### Crystals that contain magnesium: band gap and mean nearest-neighbour distance

This brief covers 11 crystals that contain magnesium. The band gap and mean nearest-neighbour distance in the table come from my PBE+D2 calculations in Quantum ESPRESSO. Mean atomic masses come from the chemical formulas and are not part of the computed results.

| crystal | structure | band gap (eV) | mean atomic mass (u) | mean nearest-neighbour distance (Å) |
|---|---|---|---|---|
| MgTi2O4 | spinel | 0.00 | 26 | 1.9773 |
| Mg4N | Pm-3m | 0.00 | 22 | 2.3387 |
| Mg3Sb2 | P-3m1 | 0.20 | 63 | 2.8826 |
| Mg2ZnCdO4 | P4mm | 0.42 | 36 | 2.0871 |
| MgTe | rock salt | 0.44 | 76 | 2.9703 |
| Mg2ZnCdS4 | P4mm | 0.67 | 44 | 2.5572 |
| Mg2TeSe | P4/mmm | 0.73 | 64 | 2.8540 |
| LiMgAs | half-Heusler | 1.33 | 35 | 2.6534 |
| MgSe | rock salt | 1.80 | 52 | 2.7339 |
| MgO | rock salt | 4.84 | 20 | 2.1007 |
| MgCl2 | R-3m | 5.59 | 32 | 2.5125 |

The largest mean nearest-neighbour distance in the table belongs to MgTe, at 2.9703 Å, and the smallest to MgTi2O4, at 1.9773 Å. On the whole, the mean atomic mass follows the mean nearest-neighbour distance: a larger mean nearest-neighbour distance mostly comes with a higher mean atomic mass. Compare Mg4N with Mg2ZnCdO4: Mg4N has the larger mean nearest-neighbour distance (2.3387 Å versus 2.0871 Å), but a mean atomic mass (22 u) that is lower than that of Mg2ZnCdO4 (36 u). I expect these band gaps to be smaller than measured ones, as is usual with PBE+D2.